# Maximum atomic spin moment, density of states near the Fermi level, mean nearest-neighbour distance and degree of spin polarisation near the Fermi level for a set of crystals that contain manganese

Calculations with optB88-vdW in VASP 6.6.1 were performed for 9 crystals that contain manganese, and the resulting maximum atomic spin moment, density of states near the Fermi level, mean nearest-neighbour distance and degree of spin polarisation near the Fermi level are collected in the table below.

```
crystal,structure,max. spin moment of an atom (μB),DOS within 0.2 eV of the Fermi level (states/eV per atom),mean nearest-neighbour distance (Å),degree of spin polarisation (%)
Sr2MnCoO6,Fm-3m,2.62,0.76,2.0651,12.7
Mn3AlCo4,Im-3m,2.70,0.60,2.4585,83.5
MnGaFeCo,F-43m,2.48,1.03,2.4620,90.2
MnFeCoGe,F-43m,2.68,0.63,2.4655,89.9
Mn3AlNi4,Im-3m,3.44,0.79,2.5120,46.9
MnInFeCo,F-43m,2.66,1.37,2.5960,31.1
Mn3AlIr4,Im-3m,3.36,0.68,2.6264,90.2
Mn3AlPt4,Im-3m,3.81,0.58,2.6928,34.8
MnPt,P4/mmm,3.79,0.51,2.7126,33.7
```

Crystals with a larger mean nearest-neighbour distance mostly have a larger maximum atomic spin moment as well. MnInFeCo and Mn3AlCo4 run against this tendency. Although MnInFeCo has the larger mean nearest-neighbour distance (2.5960 Å, compared with 2.4585 Å for Mn3AlCo4), its maximum atomic spin moment of 2.66 μB is smaller than the 2.70 μB of Mn3AlCo4. The largest maximum atomic spin moment in the table is found for Mn3AlPt4 (3.81 μB), the smallest for MnGaFeCo (2.48 μB).